**Results for crystals that contain vanadium: Poisson's ratio, elastic constant C44 and volume per atom**

For 10 crystals that contain vanadium, Poisson's ratio, elastic constant C44 and volume per atom were calculated with PBEsol in the unnamed plane-wave code and are given in the table.

\begin{tabular}{lrrrr}
\hline
crystal & structure & Poisson's ratio & C44 (GPa) & volume per atom (Å³) \\
\hline
V6GeSn & Pm-3 & 0.382 & 41 & 13.9 \\
VRu3 & Cu3Au type & 0.287 & 200 & 13.3 \\
V2CoNi2Si4 & P3m1 & 0.333 & 89 & 13.2 \\
V7Cu & I4/mmm & 0.374 & 42 & 12.8 \\
TaVC & P3m1 & 0.281 & 98 & 12.2 \\
NbV5C3 & P31m & 0.344 & 42 & 11.2 \\
VMn2Si & Heusler & 0.264 & 160 & 11.0 \\
TaVC2 & P4/mmm & 0.218 & 187 & 10.0 \\
Li2NbVO6 & R-3 & 0.218 & 107 & 9.8 \\
Mg4VO5 & I4/m & 0.213 & 116 & 9.4 \\
\hline
\end{tabular}

In most pairs of crystals, the one with the higher Poisson's ratio also had the larger volume per atom. V7Cu and VRu3 did not fit the tendency. V7Cu had the higher Poisson's ratio, 0.374 against 0.287, and still the smaller volume per atom, 12.8 Å³ against 13.3 Å³. Of the crystals listed, V6GeSn had the largest volume per atom, 13.9 Å³, and Mg4VO5 the smallest volume per atom, 9.4 Å³.